### Mean nearest-neighbour distance and density, calculated for crystals of space group Pm-3m

This table holds calculated mean nearest-neighbour distance and density for 10 crystals of space group Pm-3m. The method was r2SCAN, and the program was the unnamed code. The mean atomic mass is not a calculated result but follows from the formula.

| crystal | mean atomic mass (u) | mean nearest-neighbour distance (Å) | density (g/cm³) |
|---|---|---|---|
| NaLi3H4 | 6 | 2.136 | 1.02 |
| Ca3SiO | 33 | 2.543 | 2.63 |
| Ca3ZnO | 40 | 2.601 | 3.02 |
| Sr3ZnO | 69 | 2.793 | 4.16 |
| Ba3ZnO | 99 | 2.955 | 5.04 |
| Ga3InP4 | 56 | 2.615 | 5.20 |
| La4Se3S | 103 | 3.028 | 6.17 |
| Zr3NbC4 | 52 | 2.324 | 6.86 |
| Cr3CuC | 46 | 2.052 | 7.06 |
| Pd4C | 88 | 2.219 | 10.55 |

Of all entries, La4Se3S has the largest mean nearest-neighbour distance (3.028 Å) and Cr3CuC the smallest (2.052 Å). Crystals with a higher mean atomic mass mostly have a larger mean nearest-neighbour distance as well. The tendency fails for Pd4C and Ca3ZnO: mean atomic mass 88 u against 40 u, mean nearest-neighbour distance 2.219 Å against 2.601 Å. The crystal with the higher mean atomic mass, Pd4C, has the smaller mean nearest-neighbour distance. The mean nearest-neighbour distance rises at every step of Ca3ZnO 2.601 Å, Sr3ZnO 2.793 Å, Ba3ZnO 2.955 Å, where a single element is replaced by the next one down its group.